# The maximum atomic spin moment and density of states near the Fermi level of crystals that contain cobalt from calculation

Calculations with FLEUR MaX-R8.1 at the WC level supply the maximum atomic spin moment and density of states near the Fermi level of the 12 crystals that contain cobalt assembled in the table. The crystal structures used here had previously been relaxed with PBE.

| crystal | max. spin moment of an atom (μB) | DOS within 0.2 eV of the Fermi level (states/eV per atom) |
|---|---|---|
| CoIrSiGe (Pmm2) | 0.578 | 0.499 |
| CoW2Si (F-43m) | 0.816 | 0.544 |
| Co2Te3 (R-3) | 0.754 | 0.724 |
| MnCoB2 (Amm2) | 1.534 | 0.738 |
| TiCo2Ag (P-6m2) | 0.649 | 0.847 |
| CoCuRePb (F-43m) | 1.203 | 0.884 |
| Fe2CoNi (Cm) | 2.589 | 0.926 |
| CoNiCuPt (P4mm) | 1.775 | 1.015 |
| Fe4Co3Ni (Cmmm) | 2.769 | 1.029 |
| Fe3Co2Ni (P4/mmm) | 2.783 | 1.062 |
| CoPt (P4/mmm) | 1.923 | 1.152 |
| MnCoPd3Pt3 (P-4m2) | 3.853 | 1.212 |

- On the whole, the density of states near the Fermi level and the maximum atomic spin moment rise together: where the density of states near the Fermi level is higher, the maximum atomic spin moment is usually larger too.
- A counterexample is provided by TiCo2Ag, whose density of states near the Fermi level is higher than that of CoW2Si (0.847 states/eV per atom against 0.544 states/eV per atom) while its maximum atomic spin moment is smaller (0.649 μB against 0.816 μB).
- A similar exception appears for CoPt and Fe4Co3Ni. Here CoPt shows the higher density of states near the Fermi level (1.152 states/eV per atom versus 1.029 states/eV per atom), and yet the maximum atomic spin moment of CoPt, 1.923 μB, is smaller than the 2.769 μB obtained for Fe4Co3Ni.